**Calculated volume per atom, density and minimum direct gap for crystals of space group Fm-3m**

All 9 crystals of space group Fm-3m in the table were run with PBEsol in the unnamed code, and the columns give volume per atom, density and minimum direct gap.

| crystal | volume per atom (Å³) | density (g/cm³) | minimum direct gap (eV) |
|---|---|---|---|
| Cs2PtI6 | 39.837 | 5.661 | 0.393 |
| CaSiF6 | 15.224 | 2.484 | 7.525 |
| BaZr2PbO6 | 14.411 | 7.178 | 3.051 |
| ZrSnPb2O6 | 13.830 | 8.649 | 2.489 |
| NaLaZr2O6 | 13.809 | 5.295 | 2.612 |
| Ca2ZrHfO6 | 13.639 | 5.428 | 3.461 |
| BaSrTi2O6 | 12.161 | 5.690 | 1.833 |
| Zr3PbO4F6 | 11.560 | 6.760 | 3.469 |
| Sr2TiGeO6 | 11.360 | 5.726 | 2.825 |

In this table, volume per atom and density don't appear to be related in any clear way. Taking the mean atomic mass in u and the volume per atom in Å³, their ratio times 1.6605 is the density in g/cm³. If you take the 3 crystals that contain lead, their density averages 7.529 g/cm³, while the rest come to 5.047 g/cm³.